Calculated here with LDA in Quantum ESPRESSO 7.5: band gaps of 16 crystals that contain lead, one row per crystal. The geometries used here come from an earlier relaxation with PBE. For reference, the mean atomic mass is read off the formula rather than calculated.

| crystal | structure | band gap (eV) | mean atomic mass (u) |
|---|---|---|---|
| ZrSnPb2O6 | R3m | 2.9 | 72 |
| PbZrO3 | Amm2 | 2.6 | 69 |
| HfTiPb2O6 | I4/m | 2.2 | 74 |
| ZrSnPb2O6 | P4/mmm | 2.1 | 72 |
| PbAs2O6 | P-31m | 2.0 | 50 |
| PbSb2O6 | P-31m | 1.9 | 61 |
| CdPbSe2 | P3m1 | 0.8 | 119 |
| PbS | rock salt | 0.4 | 120 |
| Pb4SeS3 | Pm-3m | 0.3 | 125 |
| Cd2Pb2Te2SeS | Pm | 0.2 | 126 |
| Ti2SnPbS6 | P4/mmm | 0.0 | 61 |
| HfNbPb2O6 | P4/mmm | 0.0 | 78 |
| NbRuPb2O6 | P4/mcc | 0.0 | 70 |
| SrRu2PbO6 | I-42m | 0.0 | 59 |
| Zr5CuPb3 | P6_3/mcm | 0.0 | 127 |
| Hf2Pb2N3F3 | Pmmm | 0.0 | 87 |

The 9 crystals that contain oxygen have a mean band gap of 1.5 eV, against 0.2 eV for the rest. Across these crystals, band gap and mean atomic mass do not follow each other in any evident way. Calculations of this type leave open whether all these crystals can be made, and a number of them exist only on paper.